## Table of band gaps for crystals that contain boron

Calculated values (r2SCAN, Quantum ESPRESSO) of the band gaps for 14 crystals that contain boron follow. All calculations use structures relaxed earlier with rev-vdW-DF2. The mean atomic mass is not a calculated result. It follows from the formula.

| crystal | structure | band gap (eV) | mean atomic mass (u) |
|---|---|---|---|
| BN | R3m | 4.7 | 12.4 |
| BN | NiAs type | 1.5 | 12.4 |
| BN | zinc blende | 5.0 | 12.4 |
| BN | P6_3/mmc | 4.2 | 12.4 |
| BN | Fmm2 | 4.0 | 12.4 |
| AlB2N3 | Fmm2 | 3.4 | 15.1 |
| Al3B5N8 | Imm2 | 2.8 | 15.4 |
| AlBN2 | Pmmn | 3.8 | 16.5 |
| AlBN2 | P3m1 | 2.5 | 16.5 |
| B2PN | P-6m2 | 0.0 | 16.7 |
| ScB2N3 | P3m1 | 0.0 | 18.1 |
| BP | Fmm2 | 0.2 | 20.9 |
| ScBN2 | P-6m2 | 0.0 | 20.9 |
| ScBN2 | P3m1 | 2.6 | 20.9 |

The mean atomic mass hardly separates AlBN2 (Pmmn) (16.5 u) from B2PN (16.7 u). Their band gap does: 3.8 eV against 0.0 eV. Where the mean atomic mass is higher, the band gap is mostly smaller. An exception: AlBN2 (Pmmn), with mean atomic mass 16.5 u, has a band gap of 3.8 eV, while BN (NiAs type), with mean atomic mass 12.4 u, has 1.5 eV. So AlBN2 (Pmmn) has the higher mean atomic mass, but its band gap is larger. ScBN2 (P3m1) and B2PN also break the trend. ScBN2 (P3m1) has the higher mean atomic mass, 20.9 u against 16.7 u, yet its band gap is larger than that of B2PN, 2.6 eV against 0.0 eV.